Density, mean nearest-neighbour distance and density of states near the Fermi level of crystals that contain carbon

The density, mean nearest-neighbour distance and density of states near the Fermi level of 9 crystals that contain carbon follow. They were calculated with CP2K, using PBE. The mean atomic mass is not a calculated result. It follows from the formula.

```
crystal	mean atomic mass (u)	density (g/cm³)	mean nearest-neighbour distance (Å)	DOS within 0.2 eV of the Fermi level (states/eV per atom)
SnC (R3m)	65.36	6.38	2.051	0.079
Ta2VCN2 (Amm2)	75.48	11.27	2.017	0.214
Ta3NbC4 (Cmmm)	85.47	12.79	2.222	0.320
Hf2MoCN2 (P3m1)	82.16	11.91	2.188	0.333
Ta2Cr2CN3 (C2/m)	64.99	11.32	2.076	0.390
Sr2ZrCN4 (C2/m)	41.81	4.95	2.146	0.428
Zr2Hf2CN2 (R3m)	82.78	9.91	2.267	0.452
Zr4CdGeC2 (P-6m2)	71.74	6.72	2.498	0.507
NbC (WC type)	52.46	7.42	2.283	0.824
```

The density of states near the Fermi level and the mean nearest-neighbour distance tend to rise together. A higher density of states near the Fermi level usually comes with a larger mean nearest-neighbour distance. An exception: Ta2Cr2CN3 has a higher density of states near the Fermi level than Ta3NbC4 (0.390 states/eV per atom against 0.320 states/eV per atom). Its mean nearest-neighbour distance is smaller all the same (2.076 Å against 2.222 Å). Of all entries, Zr4CdGeC2 has the largest mean nearest-neighbour distance: 2.498 Å. At the other end is Ta2VCN2, with 2.017 Å.